For 13 crystals that contain cadmium, the table gives the effective electron mass, Poisson's ratio, Young's modulus and effective hole mass. These values come from calculations with PBEsol, carried out in SIESTA 5.4.2.

```
crystal	structure	electron mass (mₑ)	Poisson's ratio	Young's modulus (GPa)	hole mass (mₑ)
ZnCd3Te3Se	R3m	0.06	0.3584	40.0	0.2
ZnCd3Te2Se2	Cmm2	0.06	0.3627	40.6	0.2
Zn2CdHgS4	P-42m	0.12	0.3627	55.9	0.3
ZnCdSeS	P3m1	0.11	0.3655	47.9	0.3
ZnCd3TeSe3	R3m	0.06	0.3659	42.4	0.2
MgCdHgTe3	P3m1	0.05	0.3661	35.0	0.1
CdS	zinc blende	0.12	0.3707	48.7	0.3
Cd8TeSe7	P3m1	0.06	0.3757	37.7	0.2
ZnCdHg2S4	P-42m	0.06	0.3884	43.7	0.2
CdSnF4	R-3m	0.54	0.3927	61.3	3.1
Cd4SeS3	P3m1	0.11	0.3971	39.9	0.3
MgZn3Cd2O6	P31m	0.14	0.3989	72.7	0.4
MgZn2CdO4	Amm2	0.18	0.4122	58.0	0.5
```

The Young's modulus and the effective electron mass tend to move together. A higher Young's modulus usually comes with a larger effective electron mass, but not in every case. ZnCdHg2S4 does not fit this tendency: its Young's modulus is higher than that of Cd4SeS3 (43.7 GPa against 39.9 GPa), yet its effective electron mass is smaller (0.06 mₑ against 0.11 mₑ).